### Computed values of density of states near the Fermi level and change in volume per atom for point defects in crystals that contain tellurium

The table below lists the density of states near the Fermi level and change in volume per atom of 9 point defects in crystals that contain tellurium, as I calculated them with PBE in VASP 6.6.1.

| crystal | crystal structure | defect | DOS within 0.4 eV of the Fermi level (states/eV per atom) | change in volume (%) |
|---|---|---|---|---|
| Ni5Te8 | P-3m1 | 12.5% I | 0.629 | 2.43 |
| MnTe2 | Pa-3 | 12.5% Bi | 0.662 | 2.31 |
| GaTe | NiAs type | Cd-doped, cell of 36 atoms | 0.309 | 0.50 |
| CuTe2 | Pa-3 | Ag-doped, cell of 24 atoms | 0.615 | 2.21 |
| In2PTe | R-3m | Se-doped, cell of 28 atoms | 0.254 | 1.45 |
| Hg5Te4S | R3m | 25% Cl | 0.251 | 0.43 |
| NaLiSc2Te4 | P4/mmm | 12.5% Br | 0.208 | −0.66 |
| Pd2Te2SeS | Pm | I-doped, cell of 24 atoms | 0.465 | 3.37 |
| InPbTe2 | R-3m | 7.14% Cl | 0.426 | 1.06 |

In most pairs of crystals, the one with the higher density of states near the Fermi level also has the larger change in volume per atom. One deviation concerns MnTe2 with 12.5% Bi and I-doped Pd2Te2SeS: with 0.662 states/eV per atom against 0.465 states/eV per atom, MnTe2 with 12.5% Bi has the higher density of states near the Fermi level, yet its change in volume per atom, 2.31 %, is smaller than the 3.37 % of I-doped Pd2Te2SeS. In this table the largest change in volume per atom belongs to I-doped Pd2Te2SeS, with 3.37 %, and the smallest change in volume per atom to NaLiSc2Te4 with 12.5% Br, with −0.66 %.